## Crystals of space group Pn-3m that contain oxygen and their density and lattice parameter a

For 6 crystals of space group Pn-3m that contain oxygen, the density and lattice parameter a were calculated with LDA, using SIESTA 5.4.2. The results are given in the following table. Values of the mean atomic mass were taken from the chemical formula and did not come from the calculations.

| crystal | mean atomic mass (u) | density (g/cm³) | a (Å) |
|---|---|---|---|
| Li2O | 10.0 | 1.4 | 4.130 |
| Na3LiO2 | 18.0 | 2.4 | 5.272 |
| Na2O | 20.7 | 1.7 | 4.918 |
| Cu2O | 47.7 | 6.5 | 4.181 |
| Ag2O | 77.2 | 7.6 | 4.658 |
| In2O | 81.9 | 6.5 | 5.015 |

Crystals with a higher mean atomic mass generally also had a higher density. An exception to this tendency was Na2O: its mean atomic mass was higher than that of Na3LiO2 (20.7 u against 18.0 u), yet its density was lower (1.7 g/cm³ against 2.4 g/cm³).

Although its atoms were heavier, Na2O was the less dense of the two because they took up more room, with a volume per atom of 19.824 Å³ against 12.210 Å³ for Na3LiO2. The density was highest for Ag2O, at 7.6 g/cm³, and lowest for Li2O, at 1.4 g/cm³.